# Computed values for films with (001) faces: density of states near the Fermi level and mean nearest-neighbour distance

For 18 films with (001) faces I ran r2SCAN calculations in VASP. The table shows the resulting density of states near the Fermi level and mean nearest-neighbour distance.

```
crystal       crystal structure    film  DOS within 0.2 eV of the Fermi level (states/eV per atom)  mean nearest-neighbour distance (Å)
TaNiB2(001)                Pnma   4.1 Å                                                      0.551                                 1.93
YSb(001)              rock salt   9.2 Å                                                      0.088                                 3.05
Au8Pt(001)               I4/mmm   8.1 Å                                                      0.289                                 2.83
TiSiGe(001)                P2/c   8.4 Å                                                      0.607                                 2.48
Ti2Cu(001)               I4/mmm  21.2 Å                                                      1.050                                 2.68
NiSbS(001)                P2_13   8.8 Å                                                      0.451                                 2.36
VC(001)               rock salt   4.1 Å                                                      0.483                                 1.99
Sr2CrO4(001)             I4/mmm  12.6 Å                                                      0.453                                 2.11
Pt2Mo(001)                 Immm   4.1 Å                                                      1.722                                 2.76
ZrC(001)              rock salt   9.3 Å                                                      0.141                                 2.30
Nb2VCN2(001)             I4/mmm  13.4 Å                                                      0.539                                 2.09
ReW2(001)                  Fmmm  19.9 Å                                                      0.800                                 2.68
W3Mo2(001)                 C2/m  14.9 Å                                                      0.591                                 2.68
LiFeO2(001)            I4_1/amd   8.1 Å                                                      0.187                                 2.01
Rh(001)                     fcc  17.0 Å                                                      1.355                                 2.66
ZrTiSi4(001)               C2/m  14.4 Å                                                      0.240                                 2.50
NiGe(001)                  Pnma  11.5 Å                                                      0.426                                 2.33
Ti4VN5(001)                Immm   7.4 Å                                                      0.672                                 2.01
```

I get the largest mean nearest-neighbour distance for YSb(001), 3.05 Å, and the smallest mean nearest-neighbour distance for TaNiB2(001), 1.93 Å. For these entries the mean nearest-neighbour distance and the density of states near the Fermi level look unrelated, at least without a clear trend one way or the other. With a mean nearest-neighbour distance of 2.68 Å for W3Mo2(001) and 2.66 Å for Rh(001), the two are close, yet the density of states near the Fermi level comes out at 0.591 states/eV per atom and 1.355 states/eV per atom.